Computed values of band gap and effective electron mass in crystals that contain tin

GPAW was used with LDA to calculate band gap and effective electron mass. The calculations cover 6 crystals that contain tin. The table below gives the results. The structures used here come from a prior relaxation with rVV10. Unlike the other values, the mean atomic mass requires no calculation. The formula determines it.

| crystal | band gap (eV) | mean atomic mass (u) | electron mass (mₑ) |
|---|---|---|---|
| Sn4TeSeS2 (Pm) | 0.5 | 93.19 | 0.35 |
| Ge3SnSe2S2 (Pm) | 0.9 | 69.83 | 0.31 |
| GeSnBi4S8 (C2/m) | 0.5 | 91.70 | 0.21 |
| Sn3Se2S4 (P-3m1) | 0.6 | 71.37 | 0.33 |
| TiSnPb2O6 (P4mm) | 1.0 | 67.70 | 0.46 |
| ZrSn3S8 (P-3m1) | 0.8 | 58.65 | 0.51 |

As a rule, the mean atomic mass is lower in crystals whose band gap is larger. The tendency does not hold for every pair. For Ge3SnSe2S2, the band gap is larger than for ZrSn3S8 (0.9 eV and 0.8 eV), but the mean atomic mass is higher (69.83 u and 58.65 u).